Current results on minimum direct gap and electron affinity for films that contain bismuth

Below are the minimum direct gap and electron affinity for 9 films that contain bismuth. I obtained every value from LDA calculations run in GPAW. Before these calculations, the structures had been relaxed with PBEsol.

```
crystal              crystal structure                     film  minimum direct gap (eV)  electron affinity (eV)
Li2NbBiO6(11-20)                   R-3                    5.2 Å                     1.14                    5.88
Bi2Se3(010)                       Pnma                    4.1 Å                     1.05                    4.55
Mg5Si5Bi2As8(11-20)                  –  10 Å, Bi at the surface                     0.29                    4.40
CdBiS2Cl(001)                     Pnma                   18.8 Å                     0.90                    4.38
Bi3SbTe4Se2(010)                    Cm                    8.6 Å                     0.53                    4.30
TlBiTeSe(11-20)                    R3m                    8.7 Å                     1.03                    4.05
AgBiTeO(100)                    P4/nmm                    8.1 Å                     0.25                    4.03
LiBiTeSe(100)                   Pmn2_1                    4.4 Å                     1.17                    3.90
AgBiO2(010)                       C2/m                    8.8 Å                     1.11                    3.76
```

I see no clear relation between electron affinity and minimum direct gap in this table. I compared CdBiS2Cl(001) and Bi3SbTe4Se2(010), whose electron affinity is almost the same at 4.38 eV and 4.30 eV. Their minimum direct gap, however, is clearly different, 0.90 eV for the first and 0.53 eV for the second.